## Band gaps of crystals that contain silicon

The table that follows gathers 14 crystals that contain silicon together with their band gaps. The values are not measured but calculated, with mBJ as implemented in VASP. The geometries come from an earlier relaxation with PBE. Unlike the other columns, the mean atomic mass requires no calculation of the kind described here, since it is fixed by the formula.

```
crystal               mean atomic mass (u)  band gap (eV)
SiC (P3m1)                            20.0          2.712
SiGeO4 (P-42_1m)                      27.5          4.357
ZrSi2N4 (I-42d)                       29.1          3.430
Zn3Si2GeN6 (P31m)                     34.1          0.584
ZrHfSi2O8 (I-4m2)                     37.8          5.703
Si2SnS6 (C2)                          40.8          2.163
Mg4Hf2SiSnN8 (P1)                     44.6          3.493
Si6GeSn (Amm2)                        45.0          0.483
HfSiO4 (F-43m)                        45.1          7.813
HfSiO4 (I4_1/amd)                     45.1          7.006
VCoSi (half-Heusler)                  46.0          0.802
WSiO4 (I-4m2)                         46.0          2.264
Cd3SiO5 (P4/nmm)                      49.5          2.772
Ba3SiSe (Pm-3m)                      103.8          0.000
```

Between mean atomic mass and band gap the table shows no evident connection. I have separated the 4 crystals that contain hafnium from the rest. Their mean band gap is 6.004 eV, against 1.957 eV for the others.